Values of density, formation energy, mean nearest-neighbour distance and density of states near the Fermi level in crystals that contain copper

The table lists the density, formation energy, mean nearest-neighbour distance and density of states near the Fermi level of 8 crystals that contain copper. All values come from calculations with PBEsol in Quantum ESPRESSO 7.5.

```
crystal           density (g/cm³)  formation energy (eV/atom)  mean nearest-neighbour distance (Å)  DOS within 0.2 eV of the Fermi level (states/eV per atom)
CuPt7 (Fm-3m)               20.34                     −0.0736                               2.7422                                                        1.2
AlCuIr (P3m1)               11.69                     −0.2033                               2.5379                                                        0.4
CuAuSn2 (Imm2)              10.12                     −0.1378                               2.6398                                                        0.3
Nb2CuRu (P4mm)               9.65                     −0.0272                               2.6447                                                        0.7
Zr2Cu3Ag (P3m1)              8.37                      0.1525                               2.6860                                                        0.7
AlFe2Cu (Pmmm)               7.14                     −0.0840                               2.4758                                                        0.5
Sr2CuO4 (I4/mmm)             5.62                     −1.9060                               2.0683                                                        0.6
Li6GaCu (P-6m2)              2.36                     −0.0685                               2.6896                                                        0.4
```

CuPt7 shows the largest mean nearest-neighbour distance in the table, at 2.7422 Å, while Sr2CuO4 shows the smallest mean nearest-neighbour distance, at 2.0683 Å. Crystals with a larger mean nearest-neighbour distance tend to have a higher formation energy as well, though not in every case. Against the trend, the formation energy of CuPt7 is lower than that of Nb2CuRu, −0.0736 eV/atom against −0.0272 eV/atom, although its mean nearest-neighbour distance is larger, 2.7422 Å against 2.6447 Å.